Maximum zone-centre phonon frequency without LO shift, minimum optical phonon frequency and density of states near the Fermi level across crystals of two elements

The table lists the maximum zone-centre phonon frequency without LO shift, minimum optical phonon frequency and density of states near the Fermi level of 9 crystals of two elements, calculated with AM05 in SIESTA 5.4.2.

| crystal | structure | max. phonon at Γ, no LO shift (cm⁻¹) | min. optical phonon at Γ (cm⁻¹) | DOS within 0.2 eV of the Fermi level (states/eV per atom) |
|---|---|---|---|---|
| CoSi2 | fluorite | 354.54 | 352.4 | 0.34 |
| Fe3Ni | Cu3Au type | 315.79 | 225.8 | 1.55 |
| WGe | WC type | 280.14 | 214.4 | 0.31 |
| Ni3Si | Cu3Au type | 328.49 | 203.4 | 0.56 |
| NbAl3 | I4/mmm | 374.37 | 176.2 | 0.13 |
| TaV2 | cubic Laves | 375.63 | 158.1 | 1.54 |
| Fe3Pt | Cu3Au type | 292.53 | 145.0 | 1.14 |
| InNi3 | I4/mmm | 261.12 | 140.7 | 1.33 |
| LaPb3 | Cu3Au type | 115.43 | 55.2 | 0.64 |

Density of states near the Fermi level and minimum optical phonon frequency show no clear relation in this table. The highest density of states near the Fermi level belongs to Fe3Ni, the lowest to NbAl3.